**Crystals of space group P4/mmm: calculated density of states near the Fermi level, density, formation energy and volume per atom**

Below are calculated values of the density of states near the Fermi level, density, formation energy and volume per atom for 15 crystals of space group P4/mmm. The method is r2SCAN, and the program is VASP.

| crystal | DOS within 0.2 eV of the Fermi level (states/eV per atom) | density (g/cm³) | formation energy (eV/atom) | volume per atom (Å³) |
|---|---|---|---|---|
| PdPtW6 | 0.720 | 18.91 | 0.1402 | 15.42 |
| AlCd7 | 0.330 | 7.93 | 0.0789 | 21.29 |
| HgSnTeS | 0.241 | 7.43 | -0.1230 | 26.78 |
| VWSi2Ge2 | 0.326 | 8.71 | -0.1280 | 13.86 |
| TaNbSi2 | 0.586 | 8.10 | -0.1375 | 16.91 |
| MnAl2 | 0.439 | 3.70 | -0.1596 | 16.27 |
| NiPd2Sn | 0.435 | 10.80 | -0.3369 | 15.01 |
| HfNbRu4Si4 | 0.549 | 8.65 | -0.6017 | 15.13 |
| CdPbSe2 | 0.131 | 7.53 | -0.6028 | 26.32 |
| Al2CoRh | 0.252 | 7.28 | -0.8692 | 12.30 |
| LiLaRu2O6 | 0.628 | 6.21 | -1.8531 | 11.88 |
| Ca2Ni2O5 | 0.470 | 4.61 | -1.9689 | 11.10 |
| Ba2TaOsO6 | 0.397 | 9.13 | -2.6359 | 13.49 |
| Ca2TaSnO6 | 0.388 | 6.07 | -2.6372 | 13.02 |
| SrCaNb2O6 | 0.238 | 5.24 | -3.0837 | 12.97 |

Crystals with a higher formation energy mostly have a larger volume per atom as well. There are exceptions. VWSi2Ge2 does not fit the pattern when set beside CdPbSe2. Its formation energy is higher (-0.1280 eV/atom against -0.6028 eV/atom). Its volume per atom is smaller (13.86 Å³ against 26.32 Å³). Among the crystals, 5 contain oxygen. Their mean volume per atom is 12.49 Å³, against 17.93 Å³ for the rest. At the top of the range in volume per atom stands HgSnTeS, with 26.78 Å³. At the bottom stands Ca2Ni2O5, with 11.10 Å³. Compare HfNbRu4Si4 with CdPbSe2. Their values of formation energy are close, at -0.6017 eV/atom and -0.6028 eV/atom. Their values of volume per atom are not: 15.13 Å³ and 26.32 Å³.

These calculations do not show whether all of these crystals can be made. Some exist only on paper.